The following table contains the band gap and formation energy of 10 crystals of space group Cm that contain selenium. None of the values are measured. They were obtained from calculations with PBE in GPAW 26.7.0. While the other quantities were calculated, the mean atomic mass is obtained simply from the formula. Not all of these crystals are necessarily obtainable in practice, since calculations like these cannot show that, and some exist only on paper.

```
crystal        band gap (eV)  formation energy (eV/atom)  mean atomic mass (u)
CuAgGeSe3               0.00                      −0.220                    80
Cd3Pb2TeSe4             1.06                      −0.474                   120
Cd8Te3Se5               0.44                      −0.555                   105
Sc2Sn2Se5               0.64                      −1.066                    80
Sn2Bi2Se5               0.00                      −0.369                   117
CdHgSn3Se5              0.00                      −0.368                   106
Ag2As2Te2SeS3           0.00                       0.014                    80
Ge2BiSbTe2Se3           0.00                      −0.179                   108
KNaAg2Se2               0.46                      −0.625                    73
Tl3SeS2N                0.26                       0.102                   110
```

Crystals with a larger band gap tend to have a lower formation energy, although the relation is not strict. Not every pair follows this rule. With 0.26 eV against 0.00 eV, Tl3SeS2N has a larger band gap than CuAgGeSe3, but its formation energy is higher: 0.102 eV/atom compared with −0.220 eV/atom. Another case that runs against the tendency involves Cd3Pb2TeSe4 and KNaAg2Se2. The band gap is larger for Cd3Pb2TeSe4, at 1.06 eV, than for KNaAg2Se2, at 0.46 eV, whereas the formation energy is higher for Cd3Pb2TeSe4 (−0.474 eV/atom) than for KNaAg2Se2 (−0.625 eV/atom).